## Calculated maximum zone-centre phonon frequency without LO shift, Poisson's ratio and density of states near the Fermi level of crystals that contain niobium

For 17 crystals that contain niobium, we calculated maximum zone-centre phonon frequency without LO shift, Poisson's ratio and density of states near the Fermi level with PBEsol in VASP. The results are in the table.

```
crystal   structure  max. phonon at Γ, no LO shift (cm⁻¹)  Poisson's ratio  DOS within 0.2 eV of the Fermi level (states/eV per atom)
NbPd2          Immm                                199.86           0.3248                                                      0.610
NbGaNi2     Heusler                                200.47           0.4000                                                      0.604
NbPtRu2      P4/mmm                                205.88           0.2582                                                      0.792
NbRe2     CdI2 type                                239.21           0.3200                                                      0.809
TaNb2Mo3     P4/mmm                                257.13           0.3304                                                      0.584
NbMo      CsCl type                                259.28           0.3299                                                      0.580
NbMoSi4        C2/m                                395.18           0.1907                                                      0.281
TaNbMoP3         R3                                396.45           0.2451                                                      0.419
NbAl6W         Cmmm                                400.71           0.2239                                                      0.386
NbO           Pm-3m                                510.56           0.2455                                                      0.372
HfNbN        P4/nmm                                552.23           0.2849                                                      0.475
Nb2CN        P4/mmm                                556.33           0.2569                                                      0.414
HfNbCN       P4/mmm                                600.12           0.2270                                                      0.350
Hf2NbC2N       I4mm                                623.50           0.2173                                                      0.286
NbN        wurtzite                                643.49           0.4041                                                      0.290
NbAlMoC       P-6m2                                656.51           0.2314                                                      0.421
Ta2NbCN2       P3m1                                681.85           0.2329                                                      0.398
```

Of all crystals here, Ta2NbCN2 has the highest maximum zone-centre phonon frequency without LO shift (681.85 cm⁻¹) and NbPd2 the lowest maximum zone-centre phonon frequency without LO shift (199.86 cm⁻¹). A higher maximum zone-centre phonon frequency without LO shift tends to go with a lower density of states near the Fermi level. The trend fails for NbAlMoC and NbMoSi4. NbAlMoC has the higher maximum zone-centre phonon frequency without LO shift of the two, 656.51 cm⁻¹ against 395.18 cm⁻¹. Still, its density of states near the Fermi level is higher, at 0.421 states/eV per atom against 0.281 states/eV per atom. The 6 crystals that contain nitrogen have a mean maximum zone-centre phonon frequency without LO shift of 609.59 cm⁻¹. For the others, the mean is 338.29 cm⁻¹.